**Crystals that contain molybdenum: calculated formation energy, volume per atom and density**

Calculations with rVV10 in VASP 6.6.1 have given us the formation energy, volume per atom and density of 6 crystals that contain molybdenum, which are set out in the table below. We list the mean atomic mass only for reference, since it follows from the chemical formula and not from the calculations.

\begin{tabular}{lrrrr}
\hline
crystal & formation energy (eV/atom) & volume per atom (Å³) & mean atomic mass (u) & density (g/cm³) \\
\hline
MoO3 (P2\_1/m) & -2.11 & 12.864 & 36 & 4.645 \\
HfMoN2F2 (P-4m2) & -1.70 & 11.338 & 57 & 8.310 \\
NbMoS4 (C2/m) & -1.05 & 19.257 & 53 & 4.557 \\
TaReMoP3 (Amm2) & -0.46 & 15.251 & 93 & 10.090 \\
ZrWMo2Te8 (Pm) & -0.22 & 27.438 & 124 & 7.503 \\
W7Mo (P-4m2) & 0.09 & 16.751 & 173 & 17.135 \\
\hline
\end{tabular}

The formation energy ranges from -2.11 eV/atom for MoO3 up to 0.09 eV/atom for W7Mo. There is a general tendency for the mean atomic mass to be higher where the formation energy is higher, even if not every crystal follows it. This tendency does not hold everywhere. NbMoS4 has a higher formation energy than HfMoN2F2 (-1.05 eV/atom against -1.70 eV/atom), yet its mean atomic mass of 53 u is lower than the 57 u of HfMoN2F2.

Not all of the crystals considered here are necessarily accessible in practice, as calculations of this kind cannot show that, and some exist only on paper.